# Crystals with the zinc-blende structure: lattice parameter a, isotopically pure lattice thermal conductivity at 300 K, bulk modulus and Poisson's ratio

What follows are the calculated lattice parameter a, isotopically pure lattice thermal conductivity at 300 K, bulk modulus and Poisson's ratio of 10 crystals with the zinc-blende structure. The method was PET-OMat-S, and the program was UPET.

| crystal | a (Å) | lattice thermal conductivity at 300 K, single isotopes (W/(m K)) | bulk modulus (GPa) | Poisson's ratio |
|---|---|---|---|---|
| HgTe | 6.669 | 2 | 36 | 0.2889 |
| InBi | 6.863 | 5 | 30 | 0.3564 |
| CdTe | 6.627 | 6 | 34 | 0.3351 |
| CdSe | 6.208 | 11 | 45 | 0.3434 |
| InSb | 6.634 | 11 | 37 | 0.3093 |
| ZnSe | 5.740 | 17 | 56 | 0.2863 |
| CdS | 5.936 | 18 | 54 | 0.3461 |
| InAs | 6.192 | 22 | 49 | 0.2735 |
| AlSb | 6.230 | 39 | 49 | 0.2596 |
| BP | 4.546 | 457 | 151 | 0.1282 |

The bulk modulus spans a range from 30 GPa for InBi to 151 GPa for BP. As a rule, the bulk modulus is lower where the lattice parameter a is larger. HgTe and CdTe break the pattern. The lattice parameter a of HgTe, 6.669 Å, is larger than the 6.627 Å of CdTe. Even so, its bulk modulus is higher: 36 GPa against 34 GPa.